**Net spin moment per atom outside the frozen 4f shells and volume per atom of crystals of four elements**

The table covers 8 crystals of four elements. Its columns give the net spin moment per atom outside the frozen 4f shells and volume per atom, as calculated with PBE in VASP 6.6.1.

| crystal | structure | net moment per atom, without frozen 4f (μB) | volume per atom (Å³) |
|---|---|---|---|
| Sm3GaFeS7 | P6_3 | 0.00 | 21.4 |
| Ho2GaCo3Sn4 | Cmc2_1 | 0.00 | 19.0 |
| Pr4Ni4CuAs8 | Amm2 | 0.00 | 19.4 |
| SmMn2Ni4Ge4 | I-42m | 0.00 | 16.0 |
| Nd3Mn9Ge2Sn3 | Amm2 | 0.18 | 19.1 |
| DyZn2Fe4Si4 | I-42m | 0.34 | 14.8 |
| Er2Fe8Co13B6 | Fm-3m | 1.08 | 10.6 |
| Pr2YFe13C2 | P6/mmm | 1.37 | 13.6 |

Of the crystals in the table, Sm3GaFeS7 has the largest volume per atom, at 21.4 Å³. Er2Fe8Co13B6 has the smallest, at 10.6 Å³. The table shows a tendency. The larger the net spin moment per atom outside the frozen 4f shells, the smaller the volume per atom, in most cases. Nd3Mn9Ge2Sn3 goes against this tendency when set beside SmMn2Ni4Ge4. Its net spin moment per atom outside the frozen 4f shells is larger (0.18 μB against 0.00 μB). Its volume per atom is larger (19.1 Å³ against 16.0 Å³). The 4 crystals that contain iron have a mean volume per atom of 15.1 Å³. The others have a mean of 18.4 Å³.